Using rev-vdW-DF2 in VASP 6.6.1, the density and mean nearest-neighbour distance were calculated for 10 crystals with the rock-salt structure, and these values make up the table below. The column for mean atomic mass follows from the formula alone and is therefore not a calculated result.

```
crystal  density (g/cm³)  mean atomic mass (u)  mean nearest-neighbour distance (Å)
TiN                  5.4                  30.9                                2.115
ZrC                  6.6                  51.6                                2.348
CaO                  3.4                  28.0                                2.395
SnO                  6.8                  67.4                                2.545
ScAs                 4.9                  59.9                                2.727
NaCl                 2.2                  29.2                                2.802
GeSe                 5.6                  75.8                                2.820
GeTe                 6.2                 100.1                                3.000
SnSe                 6.0                  98.8                                3.013
PbSe                 8.1                 143.1                                3.085
```

- The mean nearest-neighbour distance ranges from 2.115 Å for TiN, which has the smallest mean nearest-neighbour distance, up to 3.085 Å for PbSe, which has the largest mean nearest-neighbour distance.
- In most cases, the crystals with a larger mean nearest-neighbour distance are also the ones whose mean atomic mass is higher, so the two properties tend to rise together.
- Not all crystals fit this pattern, as the case of CaO and TiN shows: the mean nearest-neighbour distance of CaO is larger (2.395 Å against 2.115 Å), while its mean atomic mass is lower (28.0 u against 30.9 u).
- In terms of mean nearest-neighbour distance, NaCl and GeSe are almost the same (2.802 Å against 2.820 Å), whereas their mean atomic mass is clearly different (29.2 u against 75.8 u).
- In the series GeSe 2.820 Å, SnSe 3.013 Å, PbSe 3.085 Å, only one element changes as it moves down a group of the periodic table, and the mean nearest-neighbour distance rises at each step.